Crystals of space group P-4m2 that contain oxygen: band gaps

The table lists the band gaps of 13 crystals of space group P-4m2 that contain oxygen, which we calculate with LDA in SIESTA. We take the crystal structures as relaxed with PBEsol and do not relax them again. The column for mean atomic mass follows directly from each formula and involves no calculation of the crystal.

```
crystal    band gap (eV)  mean atomic mass (u)
Si3GeO8            4.922                 23.74
SiGe3O8            3.249                 31.16
Zr3TiO8            2.271                 37.46
ZrGeO4             0.898                 37.98
Y2Ti2S3O3          0.000                 41.77
Hf2SiGeO8          2.567                 48.81
YTaO4              2.199                 55.64
ZrHf2NbO8          0.000                 55.76
Zr2HfTaO8          0.000                 55.82
Hf3TiO8            2.281                 59.28
Hf3GeO8            1.058                 61.34
ZrHf3O8            4.225                 62.89
Hf3SnO8            2.493                 65.18
```

We find no clear link between the band gap and the mean atomic mass in this set. For the 3 crystals that contain silicon, the mean band gap is 3.579 eV, while the remaining crystals average 1.542 eV.

With LDA, calculated band gaps usually come out smaller than measured.